Here we compare 9 crystals that contain gallium by their refractive index, effective hole mass and Poisson's ratio. The values are not measured but calculated, with PBEsol in VASP.

| crystal | long-wavelength refractive index | hole mass (mₑ) | Poisson's ratio |
|---|---|---|---|
| Li2AlGaO4 (C2/m) | 1.8 | 1.14 | 0.23 |
| GaP (zinc blende) | 3.3 | 0.21 | 0.24 |
| ScAlGa2O6 (R-3) | 2.0 | 2.37 | 0.27 |
| Sc2Al2GaN5 (R-3m) | 2.9 | 0.57 | 0.22 |
| AlGaInP3 (Imm2) | 3.2 | 0.23 | 0.27 |
| Li3AlGa2O6 (C2/m) | 1.9 | 1.61 | 0.24 |
| Ga3InS4 (Pm) | 3.1 | 0.62 | 0.20 |
| GaBiTeO6 (P312) | 2.3 | 0.62 | 0.31 |
| Ga2InB2N5 (I-4m2) | 2.5 | 0.46 | 0.26 |

- The largest effective hole mass in the table belongs to ScAlGa2O6, at 2.37 mₑ, and the smallest to GaP, at 0.21 mₑ.
- There is a tendency for refractive index and effective hole mass to run in opposite directions: a higher refractive index generally comes with a smaller effective hole mass.
- An exception is ScAlGa2O6: its refractive index is higher than that of Li2AlGaO4 (2.0 against 1.8), yet its effective hole mass is larger (2.37 mₑ against 1.14 mₑ).